### Point defects in crystals that contain zinc and their distance to the site's neighbours, change in volume per atom and substitution energy

The table lists the distance to the site's neighbours, change in volume per atom and substitution energy of 9 point defects in crystals that contain zinc, as calculated with LDA in VASP 6.6.1.

| crystal | crystal structure | defect | mean distance to neighbours (Å) | change in volume (%) | substitution energy (eV) |
|---|---|---|---|---|---|
| LiZnP | half-Heusler | Pb-doped, cell of 48 atoms | 2.689 | 4.1 | 5.031 |
| Mg2ZnO3 | P-3m1 | Sn-doped, +1.2% biaxial strain in the (0001) plane, cell of 24 atoms | 2.285 | 3.7 | 6.236 |
| ZnGeN2 | R3m | O-doped, cell of 28 atoms | 2.064 | 1.7 | -0.964 |
| MgZnCd4Se6 | Pm | Sb-doped, cell of 24 atoms | 2.703 | 1.5 | 2.089 |
| ZnCd3S4 | P3m1 | Ga-doped, −2.4% biaxial strain in the (0001) plane, cell of 32 atoms | 2.365 | 0.8 | 1.210 |
| MgZn2CdO4 | Pm | In-doped, cell of 32 atoms | 2.075 | 0.3 | -0.662 |
| MgZn5O6 | R3 | Al-doped, cell of 48 atoms | 1.788 | 0.1 | -2.990 |
| MgZnCd2O4 | P3m1 | Ga-doped, cell of 32 atoms | 1.865 | -1.7 | -2.229 |
| Zn5CdTe3S3 | P3m1 | P-doped, cell of 36 atoms | 2.292 | -2.8 | 0.221 |

In most cases, the substitution energy is higher where the distance to the site's neighbours is larger. One departure is seen for Sb-doped MgZnCd4Se6, whose distance to the site's neighbours of 2.703 Å is larger than the 2.285 Å of Sn-doped Mg2ZnO3, while its substitution energy of 2.089 eV is lower than the 6.236 eV of Sn-doped Mg2ZnO3. Although the distance to the site's neighbours is almost equal for Sn-doped Mg2ZnO3 (2.285 Å) and P-doped Zn5CdTe3S3 (2.292 Å), the substitution energy differs markedly, being 6.236 eV and 0.221 eV respectively. Only neutral defects are considered, and the exchange of atoms is taken to be with the pure elements.